The maximum atomic spin moment and density of states near the Fermi level of 12 iron-doped crystals were computed in VASP at the PBE level and are listed here.

| crystal | crystal structure | defect | max. spin moment of an atom (μB) | DOS within 0.4 eV of the Fermi level (states/eV per atom) |
|---|---|---|---|---|
| Co3RuSi3Ge | R3 | Fe-doped, cell of 32 atoms | 0.7 | 0.54 |
| Al2CoNi | Heusler | Fe-doped, cell of 32 atoms | 0.8 | 0.53 |
| PtTeSe | P-3m1 | Fe-doped, cell of 24 atoms | 1.0 | 0.45 |
| TiTaAl4 | Amm2 | Fe-doped, cell of 36 atoms | 1.9 | 0.44 |
| Cu2Sb | P4/nmm | Fe-doped, cell of 24 atoms | 2.1 | 0.38 |
| Zn2NiCu | Pmmm | Fe-doped, −2.4% biaxial strain in the (010) plane, cell of 32 atoms | 2.2 | 0.41 |
| MnCoSb4 | P2/m | Fe-doped, cell of 24 atoms | 2.4 | 0.55 |
| Al13Os4 | C2/m | Fe-doped, cell of 34 atoms | 2.4 | 0.35 |
| AlCu | C2/m | Fe-doped, cell of 30 atoms | 2.5 | 0.30 |
| Ti4AlCdC2 | P-6m2 | Fe-doped, cell of 32 atoms | 2.6 | 0.67 |
| Ni3Pt2 | C2/m | Fe-doped, cell of 30 atoms | 3.0 | 1.39 |
| MnGa2S4 | – | Fe-doped, sheet, cell of 28 atoms | 3.9 | 0.39 |

The largest maximum atomic spin moment in the table belongs to Fe-doped MnGa2S4, at 3.9 μB, and the smallest to Fe-doped Co3RuSi3Ge, at 0.7 μB. The density of states near the Fermi level and the maximum atomic spin moment vary here without an evident connection.

Fe-doped Co3RuSi3Ge and Fe-doped MnCoSb4 match closely in density of states near the Fermi level (0.54 states/eV per atom, 0.55 states/eV per atom) yet not in maximum atomic spin moment (0.7 μB, 2.4 μB). Averaged over the 3 crystals that contain cobalt, the maximum atomic spin moment is 1.3 μB, against 2.4 μB for the rest.